# Point defects in crystals that contain iron compared by maximum atomic spin moment and density of states near the Fermi level

For 14 point defects in crystals that contain iron, we calculated the maximum atomic spin moment and density of states near the Fermi level with r2SCAN in VASP 6.6.1, and the results are listed in the table. The crystal structures were relaxed beforehand with a different method, PBEsol.

```
crystal     crystal structure                                           defect  max. spin moment of an atom (μB)  DOS within 0.4 eV of the Fermi level (states/eV per atom)
Fe                        fcc         far pair of Ir dopants, cell of 27 atoms                             2.701                                                      0.909
Fe2Co3Ni3                P4mm                                         16.7% Zn                             2.929                                                      0.664
Fe6PdPt                P4/mmm                                         16.7% Ru                             2.981                                                      0.960
FeCo                CsCl type                       Au-doped, cell of 32 atoms                             2.991                                                      0.501
FeNiPt                   P3m1                                           25% Ga                             3.068                                                      0.734
Cr4FeCuS8               F-43m                                          12.5% P                             3.277                                                      0.370
MgFe4GeO8               F-43m                     Fe vacancy, cell of 27 atoms                             4.060                                                      0.263
FeCu2GeS4               I-42m                       Ga-doped, cell of 32 atoms                             3.336                                                      0.192
Fe2As                  P4/nmm                       Ni-doped, cell of 24 atoms                             2.789                                                      0.791
Ba2NbFeO6              P4/mmm                                          16.7% N                             3.574                                                      0.218
MnFeNi4Pd2             P4/mmm  25% Cu, +0.5% biaxial strain in the (001) plane                             3.833                                                      0.531
Fe2Ni                  I4/mmm                                           25% Co                             2.875                                                      0.551
FeCoPd                   Imm2              Pd-on-Co antisite, cell of 27 atoms                             3.058                                                      0.735
FeCo2B                   Pnma                                           25% Mn                             3.199                                                      0.614
```

In most cases, going to a crystal with a larger maximum atomic spin moment brings a lower density of states near the Fermi level. The Pd-on-Co antisite in FeCoPd and Fe2Ni with 25% Co run against this: the Pd-on-Co antisite in FeCoPd has the larger maximum atomic spin moment (3.058 μB against 2.875 μB), yet its density of states near the Fermi level is higher (0.735 states/eV per atom against 0.551 states/eV per atom). FeCo2B with 25% Mn and Au-doped FeCo form another exception. FeCo2B with 25% Mn has the larger maximum atomic spin moment (3.199 μB against 2.991 μB), yet its density of states near the Fermi level is higher, with 0.614 states/eV per atom compared with 0.501 states/eV per atom for Au-doped FeCo. Take Fe6PdPt with 16.7% Ru and Au-doped FeCo. Their maximum atomic spin moments are close, 2.981 μB and 2.991 μB, while their densities of states near the Fermi level are clearly apart, 0.960 states/eV per atom and 0.501 states/eV per atom.